Maximum atomic spin moment and change in volume per atom across point defects in crystals that contain molybdenum

We calculate the maximum atomic spin moment and change in volume per atom of 8 point defects in crystals that contain molybdenum with rVV10, using the unnamed code, and collect the results below.

```
crystal     crystal structure                      defect  max. spin moment of an atom (μB)  change in volume (%)
MoO3                     Pnma                    12.5% Li                               0.4                  8.39
NbMoSe4                  Pmma                      25% Fe                               0.8                 -1.95
CrMoS4                  P-6m2                      25% As                               0.9                  3.85
MoSe2                P6_3/mmc                       25% V                               0.9                 -0.33
TiMoTe4                 P-6m2                       25% V                               1.2                 -1.12
Mo4Te4Se3S               P3m1  Fe-doped, cell of 48 atoms                               1.9                 -0.33
WMoSe4                  P-6m2  Fe-doped, cell of 24 atoms                               2.0                 -0.25
PtMoTe4                 P-6m2  Fe-doped, cell of 24 atoms                               2.1                 -0.46
```

At 2.1 μB, the maximum atomic spin moment of Fe-doped PtMoTe4 is the largest in the set. MoO3 with 12.5% Li has the smallest, 0.4 μB. The table shows no clear relation between the maximum atomic spin moment and the change in volume per atom.